LDA calculations in CP2K 2026.2 give the electron affinity, band gap and ionisation energy shown below for 8 films with (110) faces that contain nitrogen. All crystal structures had been relaxed with PBE before these calculations.

| crystal | crystal structure | film | electron affinity (eV) | band gap (eV) | ionisation energy (eV) |
|---|---|---|---|---|---|
| YN(110) | rock salt | 6.9 Å | 2.26 | 0.968 | 3.22 |
| Y2Sc2InN5(110) | I4/mmm | 4.7 Å | 3.35 | 0.322 | 3.67 |
| ScN(110) | rock salt | 6.4 Å | 2.99 | 0.883 | 3.88 |
| Sc2AlN3(110) | I4/mmm | 8.8 Å | 3.33 | 0.647 | 3.98 |
| ScAl2GaN4(110) | P4mm | 10.7 Å | 3.54 | 0.909 | 4.45 |
| In2PN(110) | – | 8 Å, N at the surface | 5.01 | 0.183 | 5.19 |
| InN(110) | zinc blende | 5.3 Å | 4.97 | 0.536 | 5.50 |
| BN(110) | zinc blende | 16.7 Å | 4.66 | 2.438 | 7.09 |

With 5.01 eV, In2PN(110) tops the table in electron affinity. At the bottom is YN(110), with 2.26 eV. Broadly, a crystal with a higher ionisation energy also has a larger electron affinity. This does not hold for BN(110) and In2PN(110). Although BN(110) has the higher ionisation energy (7.09 eV against 5.19 eV), its electron affinity of 4.66 eV is smaller than the 5.01 eV of In2PN(110).